Crystals of space group Cmm2 that contain oxygen and their calculated mean nearest-neighbour distance, band gap and lattice parameter c

The table below lists the mean nearest-neighbour distance, band gap and lattice parameter c of 8 crystals of space group Cmm2 that contain oxygen. All values were calculated with PBE in GPAW.

| crystal | mean nearest-neighbour distance (Å) | band gap (eV) | c (Å) |
|---|---|---|---|
| ZrHfSn2O8 | 2.0917 | 2.521 | 6.499 |
| Zr2HfTiO8 | 2.0370 | 2.539 | 6.373 |
| Hf2GeSnO8 | 2.0021 | 2.287 | 6.341 |
| ZrHfGe2O8 | 1.9555 | 2.290 | 6.211 |
| ZrHfSi2O8 | 1.8531 | 2.918 | 6.036 |
| TiNbV2O8 | 1.9215 | 0.000 | 5.937 |
| NbVW2O8 | 1.9638 | 0.000 | 5.735 |
| Zr2Hf2H7O | 2.0810 | 0.000 | 4.841 |

The series ZrHfSi2O8 2.918 eV, ZrHfGe2O8 2.290 eV, ZrHfSn2O8 2.521 eV shows no steady trend in band gap as the changing element descends its group. Crystals with a larger lattice parameter c tend to have a larger band gap as well. Compare ZrHfSn2O8 with ZrHfSi2O8: although ZrHfSn2O8 has the larger lattice parameter c, 6.499 Å as opposed to 6.036 Å, its band gap (2.521 eV) is smaller than that of ZrHfSi2O8 (2.918 eV).